The Young's modulus and Debye temperature given here for 8 crystals that contain magnesium were obtained by calculation, using MACE-MPA-0 as implemented in MACE.

\begin{tabular}{lrrr}
\hline
crystal & structure & Young's modulus (GPa) & elastic Debye temperature (K) \\
\hline
MgCdSn2O4 & Pm & 42 & 221 \\
MgAl7 & P-6m2 & 47 & 332 \\
MgZn4O5 & Imm2 & 115 & 426 \\
MgMoPb2O6 & Fm-3m & 151 & 379 \\
YMgGe & Cmcm & 105 & 360 \\
MgMn5Ir2 & Amm2 & 132 & 311 \\
Mg6TeSeO12 & R-3 & 180 & 619 \\
MgFeCo2 & P4/mmm & 177 & 466 \\
\hline
\end{tabular}

Looking at the Debye temperature and the Young's modulus side by side, the two tend to rise together. YMgGe and MgMn5Ir2 go against this tendency. The Debye temperature of YMgGe (360 K) is higher than that of MgMn5Ir2 (311 K), yet its Young's modulus (105 GPa) is lower than the Young's modulus of MgMn5Ir2 (132 GPa). Of all crystals in the table, Mg6TeSeO12 has the highest Young's modulus (180 GPa) and MgCdSn2O4 the lowest (42 GPa).